# Volume per atom and density of states near the Fermi level calculated for crystals of space group Cmmm

The volume per atom and density of states near the Fermi level shown here were obtained from LDA calculations in SIESTA 5.4.2 for 11 crystals of space group Cmmm.

| crystal | volume per atom (Å³) | DOS within 0.2 eV of the Fermi level (states/eV per atom) |
|---|---|---|
| Hf3TiC4 | 11.5 | 0.144 |
| Al7Ir | 14.8 | 0.320 |
| Ta4CN3 | 10.5 | 0.334 |
| Al4Co2PtRu | 12.2 | 0.362 |
| TiSnSe4 | 24.3 | 0.365 |
| Ni2Pt3Si3Ge2 | 14.2 | 0.408 |
| Nb4CN3 | 10.6 | 0.408 |
| Cu3Ir | 12.0 | 0.533 |
| V4CN3 | 8.4 | 0.716 |
| TiMo3 | 15.1 | 0.861 |
| NbCo2Mo | 12.7 | 0.928 |

Within this set of crystals, volume per atom and density of states near the Fermi level showed no clear connection. NbCo2Mo came out with the highest density of states near the Fermi level, 0.928 states/eV per atom, and Hf3TiC4 with the lowest density of states near the Fermi level, 0.144 states/eV per atom. Going down the group in the series V4CN3 0.716 states/eV per atom, Nb4CN3 0.408 states/eV per atom, Ta4CN3 0.334 states/eV per atom, the density of states near the Fermi level fell each time.